Below are the outward shift of the neighbours, maximum shift of a host atom and maximum gap near the Fermi level of 12 point defects in crystals that contain indium. We calculated them with PBEsol, using VASP.

| crystal | crystal structure | defect | mean outward shift of neighbours (Å) | max. shift of a host atom (Å) | max. gap near the Fermi level (eV) |
|---|---|---|---|---|---|
| ScInN2 | Pmc2_1 | In-on-Sc antisite, cell of 32 atoms | 0.061 | 0.100 | 1.6 |
| GaInN2 | R3m | Ga-on-In antisite, cell of 28 atoms | -0.158 | 0.172 | 0.3 |
| Sc2AlInN4 | P3m1 | N vacancy (next to 1 Al and 3 Sc), cell of 31 atoms | -0.029 | 0.059 | 1.1 |
| Ga2InN3 | P6_3mc | N vacancy (next to 1 Ga and 3 In), cell of 35 atoms | -0.070 | 0.199 | 0.7 |
| Al2Ga3InN6 | Cm | Al vacancy (site 1 of 2), cell of 35 atoms | 0.296 | 0.345 | 1.3 |
| GaIn2P3 | P3m1 | Ga vacancy, +0.5% biaxial strain in the (0001) plane, cell of 23 atoms | -0.145 | 0.491 | 0.7 |
| Y2Sc2InN5 | R-3m | N vacancy (next to 6 Sc), cell of 29 atoms | 0.122 | 0.125 | 1.0 |
| Sc3InN4 | P4/mmm | N vacancy (next to 6 Sc), cell of 31 atoms | 0.077 | 0.103 | 0.5 |
| Sc2GaIn2N5 | R3m | Sc vacancy (site 1 of 2), cell of 29 atoms | 0.138 | 0.142 | 1.8 |
| In5As2P3 | R3m | As vacancy (site 2 of 2), cell of 29 atoms | -0.308 | 0.437 | 0.3 |
| AlInAs2 | P-4m2 | Al-on-In antisite, cell of 32 atoms | -0.136 | 0.136 | 0.7 |
| Al3InO6 | Cm | Al vacancy (site 1 of 3), cell of 29 atoms | 0.210 | 0.342 | 2.8 |

Here maximum gap near the Fermi level and outward shift of the neighbours mostly rise together. A larger maximum gap near the Fermi level usually comes with a larger outward shift of the neighbours. The In-on-Sc antisite in ScInN2 and the N vacancy in Y2Sc2InN5 break the pattern. With 1.6 eV against 1.0 eV, the In-on-Sc antisite in ScInN2 has the larger maximum gap near the Fermi level. Its outward shift of the neighbours of 0.061 Å is smaller than the 0.122 Å of the N vacancy in Y2Sc2InN5. Of all the crystals here, the Al vacancy in Al2Ga3InN6 has the largest outward shift of the neighbours: 0.296 Å. At the other end sits the As vacancy in In5As2P3, with -0.308 Å.